With PBE in the unnamed code, the minimum direct gap, formation energy and volume per atom were calculated for 10 crystals that contain rubidium. The results are listed in the table. The mean atomic mass is not a result of the calculations. It follows from the formula.

| crystal | structure | minimum direct gap (eV) | mean atomic mass (u) | formation energy (eV/atom) | volume per atom (Å³) |
|---|---|---|---|---|---|
| Rb2NiTe2 | Immm | 0.636 | 97 | -0.6528 | 34.9 |
| Rb2Cd2I3Cl3 | P-4m2 | 0.894 | 88 | -1.2131 | 36.6 |
| RbTaO3 | Amm2 | 3.209 | 63 | -2.5621 | 13.7 |
| RbTaO3 | R3m | 3.315 | 63 | -2.5618 | 13.7 |
| RbTaO3 | cubic perovskite | 2.536 | 63 | -2.5569 | 13.4 |
| Rb4Ni3Pd3S8 | C2 | 0.981 | 61 | -0.7469 | 24.8 |
| RbMg2AsSe | I-4m2 | 0.650 | 58 | -0.7405 | 32.9 |
| RbGaF4 | I-4m2 | 5.386 | 39 | -2.6712 | 19.2 |
| RbCa2Nb3O10 | P4/mmm | 2.106 | 38 | -2.7639 | 14.8 |
| RbPH2O4 | I-42d | 5.416 | 23 | -1.8241 | 13.7 |

The volume per atom ranges from 13.4 Å³ for RbTaO3 (cubic perovskite) to 36.6 Å³ for Rb2Cd2I3Cl3. The volume per atom and the minimum direct gap tend to move in opposite directions. A larger volume per atom is mostly found with a smaller minimum direct gap. One exception is RbGaF4 compared with RbTaO3 (cubic perovskite): RbGaF4 has the larger volume per atom of the two (19.2 Å³ against 13.4 Å³), yet its minimum direct gap is larger (5.386 eV against 2.536 eV).